**A survey of surface energy and maximum atomic spin moment in films that contain nickel**

The table below lists the calculated surface energy and maximum atomic spin moment of 9 films that contain nickel, obtained with PBE in VASP.

```
crystal          crystal structure    film  surface energy (J/m²)  max. spin moment of an atom (μB)
MgNiO2(10-10)                 R-3m   3.5 Å                  1.529                             1.490
FeNi3(111)              Cu3Au type  10.2 Å                  2.001                             2.978
NiCu3Pt2(10-10)              P-3m1   9.3 Å                  1.684                             0.247
NiPt(100)                     C2/m  13.1 Å                  1.649                             0.816
CoNiPt(010)                   Imm2   3.6 Å                  2.104                             2.009
InNi3(111)              Cu3Au type   6.5 Å                  1.272                             0.403
Fe2Ni9Pt(0001)               P-3m1  18.6 Å                  2.095                             3.073
FeNi2(110)                  I4/mmm   5.3 Å                  2.283                             2.992
FeNiPt(100)                   Imm2   6.7 Å                  2.044                             3.115
```

The maximum atomic spin moment and the surface energy tend to rise together, with a larger maximum atomic spin moment generally accompanied by a higher surface energy. Still, there are departures from the trend, such as MgNiO2(10-10) and NiCu3Pt2(10-10). Here MgNiO2(10-10) has the larger maximum atomic spin moment, at 1.490 μB against 0.247 μB, while its surface energy is lower, at 1.529 J/m² against 1.684 J/m². At one end of the range sits FeNiPt(100), with a maximum atomic spin moment of 3.115 μB. At the other end is NiCu3Pt2(10-10), with 0.247 μB.